## Distance to the site's neighbours, change in volume per atom and density of states near the Fermi level calculated for point defects in crystals that contain palladium

The table below lists the distance to the site's neighbours, change in volume per atom and density of states near the Fermi level of 12 point defects in crystals that contain palladium, all calculated with r2SCAN in GPAW.

```
crystal      crystal structure                      defect  mean distance to neighbours (Å)  change in volume (%)  DOS within 0.4 eV of the Fermi level (states/eV per atom)
Pd2Si                    P-62m  Bi-doped, cell of 27 atoms                             2.68                 4.620                                                      0.184
Pd4Pt2Si3                 Amm2                    16.7% Sb                             2.65                 4.982                                                      0.198
LiMgPdSn                 F-43m                      25% In                             2.84                 1.824                                                      0.235
PdIrSi2                   Pmm2                    16.7% Ga                             2.74                 0.812                                                      0.289
Ba2Pd4BiAs3               I4mm                      25% Cu                             2.55                -1.353                                                      0.297
CdPd5Se                 P4/mmm                      20% Pt                             2.81                 0.199                                                      0.337
SrPd2As2                I4/mmm  La-doped, cell of 25 atoms                             3.36                -0.309                                                      0.396
In2Pd2Bi                  P3m1                      25% Pb                             2.88                 2.737                                                      0.421
SrPd2Ge2                I4/mmm  La-doped, cell of 25 atoms                             3.41                -0.443                                                      0.526
Ti3PdSi4                    Pm                      25% Bi                             2.93                13.825                                                      0.533
BaPd2As2                P4/mmm                       25% K                             3.54                -1.260                                                      0.540
PdIr5                    P-3m1                      25% Pt                             2.75                 0.086                                                      1.001
```

BaPd2As2 with 25% K gave the largest distance to the site's neighbours of all the crystals listed (3.54 Å), and Ba2Pd4BiAs3 with 25% Cu gave the smallest distance to the site's neighbours (2.55 Å). A larger distance to the site's neighbours tended to go with a higher density of states near the Fermi level in this set.

La-doped SrPd2As2 did not follow this tendency. Its distance to the site's neighbours was larger than that of PdIr5 with 25% Pt (3.36 Å against 2.75 Å), yet its density of states near the Fermi level was lower, at 0.396 states/eV per atom against 1.001 states/eV per atom. We compared the 3 crystals that contain arsenic with the rest: their mean distance to the site's neighbours was 3.15 Å, compared with 2.85 Å for the others. Although their distance to the site's neighbours was almost equal, at 2.74 Å for PdIrSi2 with 16.7% Ga and 2.75 Å for PdIr5 with 25% Pt, the density of states near the Fermi level differed clearly, with 0.289 states/eV per atom for PdIrSi2 with 16.7% Ga and 1.001 states/eV per atom for PdIr5 with 25% Pt.